Data set: density and volume per atom of crystals of four elements

We calculate the density and volume per atom of 17 crystals of four elements with PBE, running SIESTA 5.4.2, and collect the results in this table. The mean atomic mass does not come from the calculations. It follows directly from the formula.

| crystal | mean atomic mass (u) | density (g/cm³) | volume per atom (Å³) |
|---|---|---|---|
| La2CdPtGe2 (P-6m2) | 121.8 | 8.12 | 24.90 |
| In4SbAs2P (Amm2) | 95.2 | 5.11 | 30.94 |
| ZrHfTiN3 (P3m1) | 59.9 | 8.83 | 11.26 |
| Li4ZrHfO6 (C2) | 32.8 | 5.26 | 10.35 |
| LaCdCuAu (F-43m) | 128.0 | 9.60 | 22.13 |
| Ni2Cu3AgSn2 (R3m) | 81.7 | 9.08 | 14.94 |
| AlGaIn4As6 (C222) | 83.8 | 4.98 | 27.95 |
| WMoSi3Ge (Cm) | 72.8 | 8.51 | 14.20 |
| Mg3CdNi2Te6 (Pm) | 89.0 | 4.83 | 30.61 |
| CsZr2InO6 (P4/mmm) | 52.6 | 5.97 | 14.63 |
| Rb2Cd8AsP5 (P2/m) | 81.3 | 5.12 | 26.35 |
| Na4IrRuO6 (C2) | 40.1 | 5.72 | 11.64 |
| Sr2ScTaO6 (Pmm2) | 49.7 | 6.08 | 13.57 |
| Ba3SrIn4O10 (P1) | 62.2 | 5.94 | 17.38 |
| La2AlAgAu4 (R-3m) | 150.1 | 11.16 | 22.33 |
| Sr2Zr2P3Cl3 (Amm2) | 55.7 | 3.71 | 24.90 |
| NaLiTa2O6 (Fm-3m) | 48.8 | 6.49 | 12.48 |

At 30.94 Å³, the volume per atom of In4SbAs2P is the largest in the table. Li4ZrHfO6 sits at the other end with 10.35 Å³. As a rule, though not without exceptions, the mean atomic mass is higher where the volume per atom is larger. The tendency does not hold for Sr2Zr2P3Cl3 and Ni2Cu3AgSn2. Although Sr2Zr2P3Cl3 has a larger volume per atom (24.90 Å³, against 14.94 Å³ for Ni2Cu3AgSn2), its mean atomic mass of 55.7 u is lower than the 81.7 u of Ni2Cu3AgSn2.